### Computed Poisson's ratio, Debye temperature and Young's modulus for crystals that contain platinum

Using MACE at the MACE-MPA-0 level, the Poisson's ratio, Debye temperature and Young's modulus were worked out for 14 crystals that contain platinum, as the table shows.

| crystal | structure | Poisson's ratio | elastic Debye temperature (K) | Young's modulus (GPa) |
|---|---|---|---|---|
| NiPt2Ge2 | Amm2 | 0.3552 | 265 | 134 |
| Fe2CoPt | P-6m2 | 0.3719 | 286 | 129 |
| CoPd2PtGe4 | Pm | 0.3351 | 298 | 133 |
| BaPt4Si4 | I4/m | 0.3146 | 301 | 153 |
| Fe3Ni2AgPt6 | C2/m | 0.3260 | 323 | 222 |
| Fe2NiCuPt4 | Pmma | 0.3272 | 327 | 223 |
| Co3PtSi2Ge2 | Amm2 | 0.3472 | 337 | 139 |
| FeCo2Pt | Pmm2 | 0.3421 | 340 | 182 |
| MnFe5Co2NiPt | Pm | 0.3507 | 349 | 150 |
| TiFe3NiPt | Amm2 | 0.3434 | 350 | 163 |
| FeNiPdPt | P2/m | 0.3180 | 356 | 216 |
| Fe5Co2NiPt2 | P2/m | 0.3342 | 358 | 185 |
| PtIrRuW | Pmm2 | 0.3078 | 386 | 401 |
| CoPtRu6Si8 | Pm | 0.2699 | 498 | 270 |

Crystals with a higher Young's modulus mostly had a lower Poisson's ratio. One exception was Fe2NiCuPt4 compared with BaPt4Si4. Its Young's modulus was higher, at 223 GPa versus 153 GPa, but its Poisson's ratio, at 0.3272, was higher than the 0.3146 of BaPt4Si4. The expected order also failed to hold for MnFe5Co2NiPt and CoPd2PtGe4. It was MnFe5Co2NiPt that had the higher Young's modulus, 150 GPa against 133 GPa, but the Poisson's ratio of MnFe5Co2NiPt was higher, 0.3507 against 0.3351 for CoPd2PtGe4. The highest Poisson's ratio belonged to Fe2CoPt (0.3719), the lowest to CoPtRu6Si8 (0.2699). Averaged over the 3 crystals that contain silicon, the Poisson's ratio came to 0.3106. For the others it was 0.3374. Not all of these crystals were necessarily makeable, and calculations like these could not tell. Some existed only on paper.